**Table: minimum direct gap, ionisation energy and electron affinity for films that contain nitrogen**

Here we have 12 films that contain nitrogen. For each one the table gives the minimum direct gap, ionisation energy and electron affinity. These are calculated values, from vdW-DF-C09 runs in SIESTA. The structures used here were not relaxed with the same method. They had been relaxed with PBEsol first.

| crystal | crystal structure | film | minimum direct gap (eV) | ionisation energy (eV) | electron affinity (eV) |
|---|---|---|---|---|---|
| GaInSbN(11-20) | P3m1 | 7.8 Å | 0.37 | 4.5 | 4.286 |
| ScAlN2(11-20) | P3m1 | 10.0 Å | 2.36 | 4.2 | 1.902 |
| Sc3In2N5(110) | I4/mmm | 9.1 Å | 0.78 | 4.1 | 3.327 |
| MgGeN2(11-20) | P3m1 | 6.4 Å | 1.11 | 4.9 | 3.825 |
| AlB3PN3(010) | Cm | 5.6 Å | 1.68 | 5.4 | 3.738 |
| NaSnN(11-20) | P6_3mc | 10.0 Å | 0.77 | 3.3 | 2.488 |
| Ba3GaN3(0001) | P6_3/m | 11.4 Å | 0.77 | 2.3 | 1.650 |
| AlGa5N6(10-10) | P31m | 14.3 Å | 2.16 | 6.0 | 3.825 |
| Sc4AlN5(100) | I4/m | 13.9 Å | 0.72 | 3.5 | 3.076 |
| KCSN(010) | Pbcm | 13.1 Å | 4.17 | 5.8 | 1.661 |
| Si3N4(0001) | P6_3/m | 5.8 Å | 2.26 | 6.2 | 3.927 |
| Ga2PN(11-20) | P3m1 | 5.3 Å | 1.30 | 5.3 | 4.287 |

For KCSN(010) the minimum direct gap is 4.17 eV. No crystal in the table goes above that. For GaInSbN(11-20) it is 0.37 eV, and none goes below. There is a trend here. As the minimum direct gap goes up, the ionisation energy tends to go up too. Expect some exceptions. The trend does not hold for every pair. Compare ScAlN2(11-20) with AlB3PN3(010). The minimum direct gap of ScAlN2(11-20) is 2.36 eV, that of AlB3PN3(010) is 1.68 eV. But the ionisation energy of ScAlN2(11-20) is lower, at 4.2 eV against 5.4 eV. Sc3In2N5(110) and Ba3GaN3(0001) have nearly equal minimum direct gap, 0.78 eV and 0.77 eV. Yet for Sc3In2N5(110) the ionisation energy is 4.1 eV, and for Ba3GaN3(0001) it is 2.3 eV.